Table of computed ionisation energy, electron affinity, band gap and surface energy for films with (11-20) faces

Listed below are 9 films with (11-20) faces together with their ionisation energy, electron affinity, band gap and surface energy. These quantities were computed with PBE, and the calculations were run in VASP 6.6.1.

| crystal | crystal structure | film | ionisation energy (eV) | electron affinity (eV) | band gap (eV) | surface energy (J/m²) |
|---|---|---|---|---|---|---|
| CdHgS2(11-20) | R3m | 10.5 Å | 5.8 | 4.79 | 1.0 | 0.26 |
| GaAlAs2(11-20) | P3m1 | 6.1 Å | 5.4 | 4.44 | 0.9 | 0.60 |
| CrAuO2(11-20) | R-3m | 4.6 Å | 4.5 | 4.30 | 0.2 | 1.25 |
| GaInSb2(11-20) | R3m | 11.4 Å | 4.5 | 4.07 | 0.5 | 0.37 |
| GaInAsN(11-20) | P3m1 | 3.7 Å | 5.1 | 3.83 | 1.3 | -0.13 |
| Al2O3(11-20) | R3m | 7.6 Å | 6.7 | 3.56 | 3.1 | 1.45 |
| NaLiAl2S4(11-20) | P3m1 | 7.7 Å | 5.8 | 3.40 | 2.4 | 0.07 |
| BeTe(11-20) | wurtzite | 14.0 Å | 5.3 | 3.16 | 2.1 | 0.36 |
| RbScO2(11-20) | P6_3/mmc | 6.6 Å | 3.3 | 0.99 | 2.3 | 0.52 |

In general, the electron affinity tends to be smaller where the band gap is larger. One deviation concerns CdHgS2(11-20) and CrAuO2(11-20). The band gap is larger for CdHgS2(11-20), at 1.0 eV against 0.2 eV, but the electron affinity of CdHgS2(11-20), 4.79 eV, is larger than that of CrAuO2(11-20), 4.30 eV. Another exception concerns Al2O3(11-20), whose band gap of 3.1 eV is larger than the 2.1 eV of BeTe(11-20), while its electron affinity of 3.56 eV is nonetheless larger than the 3.16 eV of BeTe(11-20). On average, the electron affinity is 2.95 eV for the 3 crystals that contain oxygen and 3.95 eV for the others. The electron affinity ranges from 0.99 eV for RbScO2(11-20) to 4.79 eV for CdHgS2(11-20).